Table of elastic constant C12 and Drude plasma energy for crystals of two elements

Table below has 8 crystals of two elements. Columns: elastic constant C12 and Drude plasma energy. All values calculated with PBEsol in VASP.

```
crystal   structure  C12 (GPa)  Drude plasma energy (eV)
ZrAg         P4/nmm     100.98                       4.6
FePd3    Cu3Au type     168.33                       5.5
PdSb      NiAs type     114.94                       6.8
PdTe2     CdI2 type      54.16                       5.7
Co2Cu     CdI2 type     147.76                       6.3
Ta2C      CdI2 type     170.36                       3.6
Pt3Re        I4/mmm     262.35                       5.9
ZnCu      NiAs type     110.98                       9.1
```

For elastic constant C12, Pt3Re is at the top with 262.35 GPa and PdTe2 at the bottom with 54.16 GPa. No clear link between elastic constant C12 and Drude plasma energy in this table.